The following table reports calculated values of the elastic constant C33, Young's modulus and formation energy for 17 crystals of space group P-3m1, obtained at the PET-OMat-S level in UPET 0.3.1.

```
crystal     C33 (GPa)  Young's modulus (GPa)  formation energy (eV/atom)
Ni3Pd             306                    167                      0.0972
NbAlSiC           230                     86                     −0.0025
Cr5NiTe6           62                     62                     −0.0662
Ni3Au5Sn8         151                     74                     −0.2181
Al6Cu2Ru          160                     96                     −0.2320
Zn2SnTe2Se         81                     53                     −0.2556
Ta3Al2W3C4        338                    305                     −0.2692
Cd2SnTe2Se         71                     54                     −0.3404
Zr3Al2W3C4        298                    272                     −0.4329
Co2IrSi6          224                    143                     −0.4461
Nb4V2C3           369                    175                     −0.4623
Hf4Cr2CN          259                    187                     −0.4634
Ni7IrSi4          321                    177                     −0.4963
HfVN2             516                    337                     −1.1509
ZrTa2N3           330                    220                     −1.2226
ZrHfMoN3          387                    248                     −1.2798
Sc2AlN3           449                    336                     −1.6717
```

At one end of the range of elastic constants C33 stands HfVN2 with 516 GPa, at the other Cr5NiTe6 with 62 GPa. On the whole, the elastic constant C33 and the Young's modulus rise together: where the elastic constant C33 is higher, the Young's modulus is usually higher too. One departure from the trend concerns Nb4V2C3 and Zr3Al2W3C4. Although the elastic constant C33 of Nb4V2C3 is higher, at 369 GPa compared with 298 GPa, its Young's modulus is lower, 175 GPa against 272 GPa. A mean elastic constant C33 of 71 GPa is found for the 3 crystals that contain tellurium, whereas the others reach an average of 310 GPa.